# Net spin moments per atom computed for crystals that contain sulfur

The table below lists the net spin moments per atom of 12 crystals that contain sulfur, calculated with HSEsol in the unnamed plane-wave code. The geometries used here come from an earlier relaxation with PBE+D3(BJ). The mean atomic mass follows from the formula alone and is not computed.

| crystal | structure | net moment per atom (μB) | mean atomic mass (u) |
|---|---|---|---|
| VWTeS3 | P3m1 | 0.17 | 76.43 |
| VSn2Se2S4 | P3m1 | 0.11 | 63.84 |
| VWMo2S8 | P-6m2 | 0.08 | 56.93 |
| HfVS4 | P2/m | 0.17 | 59.61 |
| VReTe2S2 | P-6m2 | 0.25 | 92.75 |
| VMoS4 | P-6m2 | 0.17 | 45.86 |
| V2TeS3 | P3m1 | 0.37 | 54.28 |
| VMoTeS3 | P3m1 | 0.17 | 61.78 |
| VReMo2S8 | P-6m2 | 0.13 | 57.13 |
| ZrVS4 | P2/m | 0.17 | 45.07 |
| VWS4 | P-6m2 | 0.16 | 60.50 |
| VMo2SnS8 | P-6m2 | 0.09 | 51.50 |

Plotting the mean atomic mass against the net spin moment per atom for these entries gives no recognizable trend. The largest net spin moment per atom in the table belongs to V2TeS3, with 0.37 μB. The smallest belongs to VWMo2S8, with 0.08 μB. Averaged over the 4 crystals that contain tellurium, the net spin moment per atom is 0.24 μB, compared with 0.14 μB for the remaining crystals.